Calculated maximum atomic spin moment and gap between filled and empty levels for point defects in crystals that contain oxygen

The table holds calculated maximum atomic spin moment and gap between filled and empty levels for 10 point defects in crystals that contain oxygen. All runs used PBEsol+D3(BJ) in GPAW 26.7.0. Structures had been relaxed with r2SCAN prior to these runs.

| crystal | crystal structure | defect | max. spin moment of an atom (μB) | gap between filled and empty levels (eV) |
|---|---|---|---|---|
| Si3GeO8 | C2 | Si vacancy (site 1 of 2), cell of 23 atoms | 0.595 | 1.118 |
| BeTeO4 | I-4 | Te vacancy, cell of 29 atoms | 0.299 | 1.023 |
| SiO2 | I-42d | N-doped, cell of 24 atoms | 0.285 | 0.661 |
| Mg2SiO4 | P-3m1 | F-doped, cell of 42 atoms | 0.292 | 0.641 |
| GeSnO4 | Pnc2 | Ge vacancy, cell of 23 atoms | 0.392 | 0.044 |
| SrCu2O2 | I4_1/amd | 12.5% N | 0.163 | 0.000 |
| LiIO3 | P6_3 | I vacancy, cell of 29 atoms | 0.061 | 0.000 |
| CsSbP2O8 | P-3 | 12.5% N | 0.292 | 0.000 |
| Li14P2N6O3 | P-3 | Li vacancy (9-fold site), cell of 24 atoms | 0.074 | 0.000 |
| Al3GaO6 | R3 | 8.33% Sn | 0.250 | 0.000 |

Where the gap between filled and empty levels is larger, the maximum atomic spin moment is usually larger too. N-doped SiO2 and the Ge vacancy in GeSnO4 do not fit the tendency. With 0.661 eV against 0.044 eV, N-doped SiO2 has the larger gap between filled and empty levels, while its maximum atomic spin moment of 0.285 μB is smaller than the 0.392 μB of the Ge vacancy in GeSnO4. Mean gap between filled and empty levels: 0.807 eV for the 3 crystals that contain silicon, 0.152 eV for all others.